**Computed transverse speed of sound, effective electron mass, mean nearest-neighbour distance and Poisson's ratio of crystals of space group Cm**

We calculated the transverse speed of sound, effective electron mass, mean nearest-neighbour distance and Poisson's ratio of 11 crystals of space group Cm with PBE, using the unnamed plane-wave code, and the results are collected in the table.

```json
[
  {"crystal": "Al2Ga3InN6", "transverse speed of sound (km/s)": 4.238, "electron mass (mₑ)": 0.19, "mean nearest-neighbour distance (Å)": 1.9412, "Poisson's ratio": 0.262},
  {"crystal": "ScAl3In2N6", "transverse speed of sound (km/s)": 3.856, "electron mass (mₑ)": 0.24, "mean nearest-neighbour distance (Å)": 1.9799, "Poisson's ratio": 0.305},
  {"crystal": "ScGa2N3", "transverse speed of sound (km/s)": 3.733, "electron mass (mₑ)": 0.21, "mean nearest-neighbour distance (Å)": 1.9880, "Poisson's ratio": 0.306},
  {"crystal": "ScAlGa2In2N6", "transverse speed of sound (km/s)": 3.502, "electron mass (mₑ)": 0.17, "mean nearest-neighbour distance (Å)": 2.0039, "Poisson's ratio": 0.305},
  {"crystal": "ScGa3In2N6", "transverse speed of sound (km/s)": 3.357, "electron mass (mₑ)": 0.14, "mean nearest-neighbour distance (Å)": 2.0249, "Poisson's ratio": 0.305},
  {"crystal": "YAlInN3", "transverse speed of sound (km/s)": 3.183, "electron mass (mₑ)": 0.34, "mean nearest-neighbour distance (Å)": 2.0297, "Poisson's ratio": 0.331},
  {"crystal": "Ca2Mg4As3N", "transverse speed of sound (km/s)": 3.071, "electron mass (mₑ)": 0.16, "mean nearest-neighbour distance (Å)": 2.4828, "Poisson's ratio": 0.238},
  {"crystal": "Zn2SiSnO6", "transverse speed of sound (km/s)": 2.714, "electron mass (mₑ)": 0.29, "mean nearest-neighbour distance (Å)": 1.8860, "Poisson's ratio": 0.298},
  {"crystal": "K4Na2Al2As3P", "transverse speed of sound (km/s)": 2.395, "electron mass (mₑ)": 0.16, "mean nearest-neighbour distance (Å)": 2.8486, "Poisson's ratio": 0.226},
  {"crystal": "Sc2Sn2Te5", "transverse speed of sound (km/s)": 1.971, "electron mass (mₑ)": 0.79, "mean nearest-neighbour distance (Å)": 2.9381, "Poisson's ratio": 0.243},
  {"crystal": "Ge3PbTeSe3", "transverse speed of sound (km/s)": 1.524, "electron mass (mₑ)": 0.22, "mean nearest-neighbour distance (Å)": 2.7106, "Poisson's ratio": 0.302}
]
```

The mean nearest-neighbour distance and the transverse speed of sound tend to run against each other. Where the mean nearest-neighbour distance is larger, the transverse speed of sound is mostly lower. The tendency does not always hold. For ScAlGa2In2N6 the mean nearest-neighbour distance is 2.0039 Å, for Zn2SiSnO6 it is 1.8860 Å. The transverse speed of sound of ScAlGa2In2N6 is 3.502 km/s, which is higher than the 2.714 km/s of Zn2SiSnO6. Grouping by whether they contain nitrogen, we find a mean transverse speed of sound of 3.563 km/s for the 7 that do and 2.151 km/s for those that do not. No crystal in the table exceeds Al2Ga3InN6 in transverse speed of sound, which reaches 4.238 km/s there, and none falls below Ge3PbTeSe3, at 1.524 km/s.